Crystals that contain oxygen: effective electron mass and band gap

In this exercise we work with 9 crystals that contain oxygen, whose effective electron mass and band gap were computed at the PBE+D3(BJ) level in CP2K. These values were computed on structures relaxed beforehand with PBEsol. Mean atomic masses need no calculation of this kind, since they follow from the formula.

```
crystal	electron mass (mₑ)	band gap (eV)	mean atomic mass (u)
MgCO3 (R-3c)	1.193	5.029	16.9
SiO2 (P6_222)	0.527	5.643	20.0
BAsO4 (I-4)	0.695	4.448	25.0
AlGa2InO6 (R3)	0.246	2.629	37.7
AlInO3 (Cm)	0.263	2.055	38.0
CsCNO (Pnma)	0.578	4.571	43.7
CdSe2O5 (C2/c)	0.857	3.045	43.8
Rb2Ag2SiGeO6 (C2)	0.410	1.504	48.6
LaAl2BiO6 (P4_2/mcm)	0.431	2.730	49.8
```

As a rule, though not without exceptions, a larger band gap goes together with a larger effective electron mass in this table. SiO2 runs against this trend. Its band gap is larger than that of CdSe2O5 (5.643 eV against 3.045 eV), yet its effective electron mass is smaller (0.527 mₑ against 0.857 mₑ). AlGa2InO6 and Rb2Ag2SiGeO6 do not follow the tendency either. Here AlGa2InO6 has the larger band gap, at 2.629 eV against 1.504 eV for Rb2Ag2SiGeO6, while its effective electron mass is smaller, with 0.246 mₑ against 0.410 mₑ. Averaged over the 3 crystals that contain aluminium, the effective electron mass comes to 0.313 mₑ, compared with 0.710 mₑ for the rest.